### Bulk modulus and longitudinal speed of sound for crystals that contain magnesium

Using SevenNet-0 as implemented in SevenNet, the bulk modulus and longitudinal speed of sound were calculated for 6 crystals that contain magnesium. The results are shown below.

```json
[
  {"crystal": "MgSiO3", "structure": "Ibam", "bulk modulus (GPa)": 116.35, "longitudinal speed of sound (km/s)": 8.309},
  {"crystal": "MgMn2F6", "structure": "P-3m1", "bulk modulus (GPa)": 95.70, "longitudinal speed of sound (km/s)": 5.569},
  {"crystal": "CaMgNi4O8", "structure": "I-4", "bulk modulus (GPa)": 112.49, "longitudinal speed of sound (km/s)": 5.515},
  {"crystal": "NaMg4Sc", "structure": "F-43m", "bulk modulus (GPa)": 35.54, "longitudinal speed of sound (km/s)": 5.476},
  {"crystal": "MgMnSe2", "structure": "Fd-3m", "bulk modulus (GPa)": 62.64, "longitudinal speed of sound (km/s)": 4.572},
  {"crystal": "MgZnIn4S8", "structure": "F-43m", "bulk modulus (GPa)": 62.33, "longitudinal speed of sound (km/s)": 4.556}
]
```

Looking down the bulk modulus column, the largest value belongs to MgSiO3 (116.35 GPa) and the smallest to NaMg4Sc (35.54 GPa). As a rule, the bulk modulus and the longitudinal speed of sound rise together here, although the rule need not hold for every pair. A case that runs against it is CaMgNi4O8, whose bulk modulus of 112.49 GPa exceeds the 95.70 GPa of MgMn2F6, while its longitudinal speed of sound of 5.515 km/s is lower than the value for MgMn2F6, 5.569 km/s.